The table lists the mean nearest-neighbour distance and surface energy of 18 films with (100) faces, calculated with PET-OMat-S in UPET 0.3.1.

```
crystal,crystal structure,film,mean nearest-neighbour distance (Å),surface energy (J/m²)
Sc2GeTe4(100),I-4m2,8.7 Å,2.82,0.2
VPO4(100),I-4,5.2 Å,1.62,0.3
SrAl2In2(100),Imm2,7.1 Å,2.91,0.6
LiLaVO4(100),P4/nmm,3.8 Å,1.95,0.7
SrCo2SeC(100),I4mm,7.2 Å,2.18,0.8
Pt2SiGe(100),Pmn2_1,3.7 Å,2.46,0.8
InNi2Sb(100),Pmn2_1,7.6 Å,2.52,1.0
LaCoCuGe2(100),I-4m2,6.2 Å,2.48,1.2
PtSi(100),Pnma,11.1 Å,2.41,1.3
TaMnSi4(100),C2/m,15.6 Å,2.49,1.4
Nb3MoCN2(100),I4mm,4.4 Å,2.10,1.4
Pt2Si(100),I4/mmm,5.9 Å,2.45,1.5
VWO4(100),Cmmm,6.6 Å,1.90,1.5
NiIrSiGe(100),Pmn2_1,5.3 Å,2.34,1.7
NiCu5(100),C2/m,11.4 Å,2.49,1.8
Zr3Si2(100),P4/mbm,3.6 Å,2.63,2.2
FeCoB2(100),Pmn2_1,9.0 Å,1.94,3.0
Mn2B(100),I4/mcm,7.5 Å,2.13,3.6
```

The table shows no clear relation between mean nearest-neighbour distance and surface energy. Sc2GeTe4(100) sits at the bottom of the surface energy range with 0.2 J/m², and Mn2B(100) at the top with 3.6 J/m². Nb3MoCN2(100) and Mn2B(100) have nearly the same mean nearest-neighbour distance, 2.10 Å and 2.13 Å, but their surface energy differs clearly, 1.4 J/m² against 3.6 J/m².